The table lists the density and volume per atom of 10 crystals that contain carbon, calculated with PBEsol in GPAW. No calculation is needed for the mean atomic mass, which follows from the formula.

```
crystal            mean atomic mass (u)  density (g/cm³)  volume per atom (Å³)
Zr2Nb2CN (P4mm)                   65.71             7.42                14.703
Ta2GeC (R-3m)                    111.64            13.04                14.219
HfC (zinc blende)                 95.25            10.06                15.694
GePb2C (P-4m2)                   124.76             8.45                24.504
Mn3GaC (Pm-3m)                    49.31             7.63                10.735
Hf2TaC3 (I4/mmm)                  95.66            13.46                11.799
ZrNbC2 (Pmmn)                     52.04             7.35                11.761
Ni3C (Pnma)                       47.02             8.67                 9.005
Ti5VC4 (P-3m1)                    33.83             4.78                11.755
SiC (R-3m)                        20.05             3.04                10.968
```

The volume per atom of GePb2C, 24.504 Å³, is the largest in the table, and that of Ni3C, 9.005 Å³, is the smallest. The volume per atom and the mean atomic mass tend to increase together across the table. A counterexample is Zr2Nb2CN, whose volume per atom of 14.703 Å³ is larger than the 11.799 Å³ of Hf2TaC3, while its mean atomic mass, 65.71 u, is lower than the 95.66 u found for Hf2TaC3. Although the volume per atom of Hf2TaC3 (11.799 Å³) is close to that of Ti5VC4 (11.755 Å³), their mean atomic mass differs clearly: 95.66 u against 33.83 u.